# Computed volume per atom, density and formation energy of crystals of space group C222

We calculated the volume per atom, density and formation energy of 7 crystals of space group C222 with SevenNet-l3i5, using SevenNet 0.13.0, and collected the results in the table below. The mean atomic mass in the table comes straight from the formula, not from the calculations.

| crystal | mean atomic mass (u) | volume per atom (Å³) | density (g/cm³) | formation energy (eV/atom) |
|---|---|---|---|---|
| Si5Pb3 | 95.3 | 22.538 | 7.0 | 0.326 |
| Ge5Pb3 | 123.1 | 24.818 | 8.2 | 0.193 |
| Sn5Pb3 | 151.9 | 30.376 | 8.3 | 0.049 |
| CoNiSn8 | 106.7 | 22.980 | 7.7 | -0.087 |
| InPd2Ge | 100.1 | 17.589 | 9.4 | -0.238 |
| HfSn3O8 | 55.2 | 14.216 | 6.4 | -2.061 |
| ZrSi2O6 | 27.0 | 17.577 | 2.6 | -2.896 |

The largest volume per atom in the table belongs to Sn5Pb3 (30.376 Å³), and the smallest to HfSn3O8 (14.216 Å³). There is a tendency for a larger volume per atom to come with a higher mean atomic mass, with some exceptions. For Si5Pb3 against InPd2Ge it works the other way: the larger volume per atom belongs to Si5Pb3 (22.538 Å³ against 17.589 Å³), but the mean atomic mass of Si5Pb3 is lower (95.3 u against 100.1 u). We can follow one group of the periodic table in the series Si5Pb3 22.538 Å³, Ge5Pb3 24.818 Å³, Sn5Pb3 30.376 Å³. With each step down, the volume per atom rises. For InPd2Ge the volume per atom is 17.589 Å³ and for ZrSi2O6 it is 17.577 Å³, which is nearly the same. The mean atomic masses differ clearly, though, at 100.1 u and 27.0 u. If we take only the 3 crystals that contain lead, the mean volume per atom is 25.911 Å³. For the rest it is 18.090 Å³.